The maximum atomic spin moment, degree of spin polarisation near the Fermi level and density of states near the Fermi level of crystals that contain palladium

In the table, 15 crystals that contain palladium appear with their maximum atomic spin moment, degree of spin polarisation near the Fermi level and density of states near the Fermi level. Each value was calculated with PBE in FLEUR.

```json
[
  {"crystal": "MnCoCu3Pd3", "structure": "P-4m2", "max. spin moment of an atom (μB)": 4.0, "degree of spin polarisation (%)": 70.6, "DOS within 0.2 eV of the Fermi level (states/eV per atom)": 1.03},
  {"crystal": "MnFePd2", "structure": "I-4m2", "max. spin moment of an atom (μB)": 3.7, "degree of spin polarisation (%)": 46.4, "DOS within 0.2 eV of the Fermi level (states/eV per atom)": 0.67},
  {"crystal": "FePd3", "structure": "Pmmn", "max. spin moment of an atom (μB)": 3.3, "degree of spin polarisation (%)": 47.7, "DOS within 0.2 eV of the Fermi level (states/eV per atom)": 0.63},
  {"crystal": "MnNi6Pd", "structure": "P4/mmm", "max. spin moment of an atom (μB)": 3.3, "degree of spin polarisation (%)": 52.8, "DOS within 0.2 eV of the Fermi level (states/eV per atom)": 1.41},
  {"crystal": "Fe2Ag3Pd3", "structure": "P4mm", "max. spin moment of an atom (μB)": 3.2, "degree of spin polarisation (%)": 72.1, "DOS within 0.2 eV of the Fermi level (states/eV per atom)": 1.21},
  {"crystal": "FePd", "structure": "CsCl type", "max. spin moment of an atom (μB)": 3.1, "degree of spin polarisation (%)": 84.0, "DOS within 0.2 eV of the Fermi level (states/eV per atom)": 1.40},
  {"crystal": "FeNiPdPt", "structure": "Cmmm", "max. spin moment of an atom (μB)": 3.1, "degree of spin polarisation (%)": 52.0, "DOS within 0.2 eV of the Fermi level (states/eV per atom)": 1.02},
  {"crystal": "Fe4PdPt3", "structure": "Cmmm", "max. spin moment of an atom (μB)": 3.0, "degree of spin polarisation (%)": 45.2, "DOS within 0.2 eV of the Fermi level (states/eV per atom)": 0.66},
  {"crystal": "Fe2Ni2PdPt", "structure": "P2/m", "max. spin moment of an atom (μB)": 2.9, "degree of spin polarisation (%)": 57.0, "DOS within 0.2 eV of the Fermi level (states/eV per atom)": 0.86},
  {"crystal": "Fe3Pd", "structure": "Cu3Au type", "max. spin moment of an atom (μB)": 2.8, "degree of spin polarisation (%)": 75.9, "DOS within 0.2 eV of the Fermi level (states/eV per atom)": 1.10},
  {"crystal": "Co2PdPt", "structure": "Cmmm", "max. spin moment of an atom (μB)": 2.0, "degree of spin polarisation (%)": 69.5, "DOS within 0.2 eV of the Fermi level (states/eV per atom)": 1.18},
  {"crystal": "CoPd", "structure": "P3m1", "max. spin moment of an atom (μB)": 1.9, "degree of spin polarisation (%)": 60.8, "DOS within 0.2 eV of the Fermi level (states/eV per atom)": 0.96},
  {"crystal": "Ni3Pd2", "structure": "C2/m", "max. spin moment of an atom (μB)": 0.8, "degree of spin polarisation (%)": 80.3, "DOS within 0.2 eV of the Fermi level (states/eV per atom)": 1.61},
  {"crystal": "Ni5Pd2", "structure": "Immm", "max. spin moment of an atom (μB)": 0.8, "degree of spin polarisation (%)": 80.4, "DOS within 0.2 eV of the Fermi level (states/eV per atom)": 1.63},
  {"crystal": "Ni2PdPt", "structure": "P4/mmm", "max. spin moment of an atom (μB)": 0.8, "degree of spin polarisation (%)": 66.9, "DOS within 0.2 eV of the Fermi level (states/eV per atom)": 1.52}
]
```

Reading down the column, we found the highest density of states near the Fermi level for Ni5Pd2 (1.63 states/eV per atom) and the lowest density of states near the Fermi level for FePd3 (0.63 states/eV per atom). When the crystals were compared by density of states near the Fermi level and by degree of spin polarisation near the Fermi level, a higher density of states near the Fermi level was mostly matched by a higher degree of spin polarisation near the Fermi level.

For MnNi6Pd compared with MnCoCu3Pd3, the tendency was reversed. The density of states near the Fermi level was 1.41 states/eV per atom against 1.03 states/eV per atom, while the degree of spin polarisation near the Fermi level was 52.8 % against 70.6 %, so MnNi6Pd had the higher density of states near the Fermi level and still the lower degree of spin polarisation near the Fermi level. The comparison of Ni2PdPt and Fe3Pd gave a further exception. For Ni2PdPt the density of states near the Fermi level came out higher, at 1.52 states/eV per atom against 1.10 states/eV per atom, and the degree of spin polarisation near the Fermi level came out lower, at 66.9 % against 75.9 %.